### Table of volume per atom, maximum atomic spin moment and formation energy for crystals that contain selenium

The following table holds the volume per atom, maximum atomic spin moment and formation energy of 17 crystals that contain selenium. The values come from calculations in VASP with PBE+U. Unlike the other columns, the mean atomic mass comes directly from the formula.

```
crystal      structure  volume per atom (Å³)  max. spin moment of an atom (μB)  formation energy (eV/atom)  mean atomic mass (u)
CsGdHgSe3         Cmcm                 33.39                              6.87                       -1.47                 121.3
Gd2PbSe4         I-42d                 25.67                              6.88                       -1.71                 119.7
Eu2CdSe3          Pnma                 28.82                              6.74                       -1.72                 108.9
RbGd2CuSe4        Cmcm                 27.51                              6.87                       -1.73                  97.4
CsGdGeSe4   P2_12_12_1                 32.98                              6.88                       -1.43                  97.0
Gd2SeS2           Pnma                 23.74                              6.87                       -2.26                  91.5
SrGdCuSe3         Pnma                 25.40                              6.87                       -1.78                  90.9
GdYMnSe4          P2_1                 24.89                              6.89                       -1.71                  88.1
Gd2CdSe2O2    P4_2/nmc                 20.96                              6.85                       -2.64                  88.1
NiAg2Se2O6        R-3m                 13.67                              1.79                       -0.98                  48.0
TlFeSe2O8         P321                 17.28                              4.34                       -1.25                  45.5
Mn3SnSeO8         Fdd2                 14.07                              3.85                       -1.54                  37.7
Fe2Se3O9        P6_3/m                 15.38                              4.30                       -1.41                  35.2
Cr2Se3O9        P6_3/m                 15.16                              2.92                       -1.64                  34.6
VZn2SeO7          P2_1                 14.16                              0.25                       -1.68                  33.9
V2Se2O11          C2/c                 14.31                              0.00                       -1.59                  29.1
Li2V3SeO8         R-3m                 11.05                              1.78                       -2.20                  26.7
```

Ordering the crystals by mean atomic mass shows that the volume per atom is generally larger where the mean atomic mass is higher. Compared with Cr2Se3O9, NiAg2Se2O6 has a higher mean atomic mass (48.0 u against 34.6 u) but a volume per atom that is smaller (13.67 Å³ against 15.16 Å³). This pair runs against the tendency. The comparison of Gd2PbSe4 with CsGdGeSe4 gives a further exception. Although the mean atomic mass of Gd2PbSe4 is higher (119.7 u against 97.0 u), its volume per atom is smaller than that of CsGdGeSe4 (25.67 Å³ against 32.98 Å³). The volume per atom is largest for CsGdHgSe3, at 33.39 Å³, and smallest for Li2V3SeO8, at 11.05 Å³.